Films that contain selenium: minimum direct gap, electron affinity and ionisation energy

Calculated with PBE+D3(BJ) in CP2K, the minimum direct gap, electron affinity and ionisation energy of 10 films that contain selenium are collected in the table below. All calculations start from structures previously relaxed with PBE.

\begin{tabular}{lrrrrr}
\hline
crystal & crystal structure & film & minimum direct gap (eV) & electron affinity (eV) & ionisation energy (eV) \\
\hline
ZnCdSe2(11-20) & P3m1 & 4.2 Å & 2.42 & 3.6 & 6.05 \\
Zn2CdSe3(11-20) & P3m1 & 8.3 Å & 1.63 & 4.1 & 5.77 \\
ZnHgSe2(11-20) & P3m1 & 8.5 Å & 1.19 & 4.5 & 5.66 \\
ZnCdTeSe(11-20) & P3m1 & 4.3 Å & 2.48 & 3.1 & 5.61 \\
Bi2Se3(100) & Pnma & 5.8 Å & 1.26 & 4.5 & 5.50 \\
CdHg4TeSe4(010) & Imm2 & 4.5 Å & 1.08 & 4.2 & 5.31 \\
Cs2SeC2SN2(100) & – & 8 Å, Se at the surface & 3.86 & 1.5 & 5.27 \\
Zn5TeSe2S2(100) & I-4m2 & 6.1 Å & 1.47 & 3.7 & 5.22 \\
Ga4CdAs4Se(11-20) & R3m & 8.2 Å & 1.15 & 4.0 & 5.12 \\
Cu2GeSe3(100) & Imm2 & 4.0 Å & 0.65 & 4.1 & 4.76 \\
\hline
\end{tabular}

Crystals with a larger minimum direct gap mostly have a smaller electron affinity. An exception is ZnHgSe2(11-20) against Cu2GeSe3(100): ZnHgSe2(11-20) has the larger minimum direct gap of the two (1.19 eV against 0.65 eV), yet its electron affinity of 4.5 eV is larger than that of Cu2GeSe3(100) (4.1 eV). At 3.86 eV, the minimum direct gap of Cs2SeC2SN2(100) is the largest in the set. That of Cu2GeSe3(100), 0.65 eV, is the smallest.